### Point defects in crystals that contain sulfur: maximum gap near the Fermi level and maximum atomic spin moment

For 9 point defects in crystals that contain sulfur, the table reports the maximum gap near the Fermi level and maximum atomic spin moment. These are calculated values: VASP 6.6.1 was used with r2SCAN+rVV10 throughout. The geometries were not relaxed with the method used for the values here, but with PBE+D3(BJ).

```
crystal     crystal structure                             defect  max. gap near the Fermi level (eV)  max. spin moment of an atom (μB)
PtSnS4                   P2/m         Nb-doped, cell of 24 atoms                                0.29                              0.67
ZrSn2Se2S4               P3m1  Sn interstitial, cell of 37 atoms                                0.38                              0.00
Sb2S3                    C2/m         Br-doped, cell of 30 atoms                                0.39                              0.23
GeSnS4                   P3m1         In-doped, cell of 24 atoms                                0.41                              0.09
MoS2                 P6_3/mmc         Bi-doped, cell of 24 atoms                                0.56                              0.16
Sn3SeS5                  P3m1         As-doped, cell of 36 atoms                                0.68                              0.26
WMoSeS3                    Cm       Mo vacancy, cell of 35 atoms                                0.68                              0.01
SbSI                     Pnma         Te-doped, cell of 24 atoms                                1.03                              0.41
Ga3InS4                  P3m1         As-doped, cell of 32 atoms                                1.16                              0.29
```

Of all crystals in the table, Nb-doped PtSnS4 has the largest maximum atomic spin moment (0.67 μB) and the Sn interstitial in ZrSn2Se2S4 the smallest (0.00 μB). There is no clear connection between the maximum atomic spin moment and the maximum gap near the Fermi level among these crystals. The 3 crystals that contain selenium have a mean maximum atomic spin moment of 0.09 μB, and the others one of 0.31 μB.